**Computed minimum direct gaps for crystals of two elements**

I calculated the minimum direct gaps of 7 crystals of two elements with HSE03 in the unnamed code and list the results in the table below. All structures were relaxed with rVV10 prior to the calculations reported here. I list the mean atomic mass for reference. It follows from the chemical formula rather than from the calculations.

```json
[
  {"crystal": "BN (P6_3/mmc)", "mean atomic mass (u)": 12, "minimum direct gap (eV)": 4.690},
  {"crystal": "BN (Fmm2)", "mean atomic mass (u)": 12, "minimum direct gap (eV)": 5.631},
  {"crystal": "BAs (Fmm2)", "mean atomic mass (u)": 43, "minimum direct gap (eV)": 0.952},
  {"crystal": "FeBr3 (R-3)", "mean atomic mass (u)": 74, "minimum direct gap (eV)": 2.117},
  {"crystal": "GeTe (wurtzite)", "mean atomic mass (u)": 100, "minimum direct gap (eV)": 1.524},
  {"crystal": "GeTe (rock salt)", "mean atomic mass (u)": 100, "minimum direct gap (eV)": 0.645},
  {"crystal": "GeTe (R3m)", "mean atomic mass (u)": 100, "minimum direct gap (eV)": 1.100}
]
```

A higher mean atomic mass mostly goes along with a smaller minimum direct gap in this set. Compare GeTe (wurtzite) and BAs. The mean atomic mass of GeTe (wurtzite) is higher (100 u against 43 u), but its minimum direct gap is larger (1.524 eV against 0.952 eV), contrary to the tendency. Of all entries, BN (Fmm2) has the largest minimum direct gap (5.631 eV) and GeTe (rock salt) the smallest (0.645 eV). I find a mean minimum direct gap of 3.758 eV for the 3 crystals that contain boron, and of 1.347 eV for all others.